## Maximum zone-centre phonon frequency without LO shift, elastic constant C11, elastic constant C33 and formation energy of crystals of space group P-62m

The following table gives calculated values for the maximum zone-centre phonon frequency without LO shift, elastic constant C11, elastic constant C33 and formation energy of 10 crystals of space group P-62m. All values come from SevenNet-l3i5 calculations performed in SevenNet.

```
crystal    max. phonon at Γ, no LO shift (cm⁻¹)  C11 (GPa)  C33 (GPa)  formation energy (eV/atom)
Ta4V2C3N3                                 704.4        383        726                     -0.6464
Mo4P2C                                    523.1        233        265                     -0.4003
CoPdGe                                    266.4        205        198                     -0.3252
NiPdGe                                    251.2        186        185                     -0.4284
YGaSi                                     245.3         74        121                     -0.5008
K5AgSe3                                   161.1         36         43                     -0.9027
K5LiSe3                                   384.7         35         42                     -1.0317
K5CuSe3                                   179.2         28         40                     -0.9138
Na2OsSe4                                  231.8         44         33                     -0.3945
GaHg2                                      75.0         29         22                      0.0665
```

A higher elastic constant C11 is usually accompanied by a higher elastic constant C33 in this table. Not every crystal fits. Na2OsSe4 has a higher elastic constant C11 than K5LiSe3 (44 GPa against 35 GPa), but a lower elastic constant C33 (33 GPa against 42 GPa). For the 4 crystals that contain selenium, the elastic constant C11 averages 36 GPa. The other crystals have a mean value of 185 GPa. The elastic constant C11 is highest for Ta4V2C3N3, with 383 GPa, and lowest for K5CuSe3, with 28 GPa.